### The distance to the site's neighbours and substitution energy of sulfur-doped crystals

Calculations with MACE-MPA-0+D3(BJ) in MACE 0.3.16 give the distance to the site's neighbours and substitution energy for each of the 16 sulfur-doped crystals in the table.

\begin{tabular}{lrrrr}
\hline
crystal & crystal structure & defect & mean distance to neighbours (Å) & substitution energy (eV) \\
\hline
BiI & C2/m & S-doped, cell of 24 atoms & 2.633 & 0.703 \\
SnSe2 & CdI2 type & S-doped, cell of 27 atoms & 2.604 & -0.178 \\
Cd3TeSe2 & P3m1 & S-doped, cell of 54 atoms & 2.600 & -0.087 \\
InSe & P6\_3/mmc & S-doped, cell of 32 atoms & 2.558 & -0.168 \\
ZrO2 & P2\_1/c & S-doped, cell of 24 atoms & 2.557 & 4.223 \\
Ga2In2TeSe3 & P3m1 & S-doped, cell of 32 atoms & 2.541 & -0.129 \\
In2CdSe4 & P-42m & S-doped, cell of 28 atoms & 2.525 & -0.136 \\
Ga4SnSb2Se & I-42m & S-doped, cell of 32 atoms & 2.486 & -0.825 \\
ZrI2Cl2 & P2/c & S-doped, cell of 30 atoms & 2.453 & 1.435 \\
Sc2InN3 & P-3m1 & S-doped, cell of 24 atoms & 2.452 & 1.400 \\
GaIn2N3 & P6\_3mc & S-doped, cell of 36 atoms & 2.438 & 0.499 \\
W3MoSe8 & P-6m2 & S-doped, cell of 36 atoms & 2.433 & -0.451 \\
WMoSe4 & P-6m2 & S-doped, cell of 24 atoms & 2.416 & -0.380 \\
MgBr2 & CdI2 type & S-doped, −0.5\% biaxial strain in the (0001) plane, cell of 27 atoms & 2.402 & 1.677 \\
Ga4TeSe3 & P3m1 & S-doped, cell of 32 atoms & 2.392 & -0.159 \\
MgSe2O5 & Pbcn & S-doped, cell of 32 atoms & 1.572 & -1.011 \\
\hline
\end{tabular}

No clear connection between the distance to the site's neighbours and the substitution energy can be read from this table. The distance to the site's neighbours ranges from 1.572 Å for S-doped MgSe2O5 to 2.633 Å for S-doped BiI. S-doped ZrO2 and S-doped In2CdSe4 almost share a distance to the site's neighbours (2.557 Å, 2.525 Å), while their substitution energy values, 4.223 eV and -0.136 eV, lie clearly apart.

Defect energies here are for neutral defects, with atoms exchanged with the pure elements.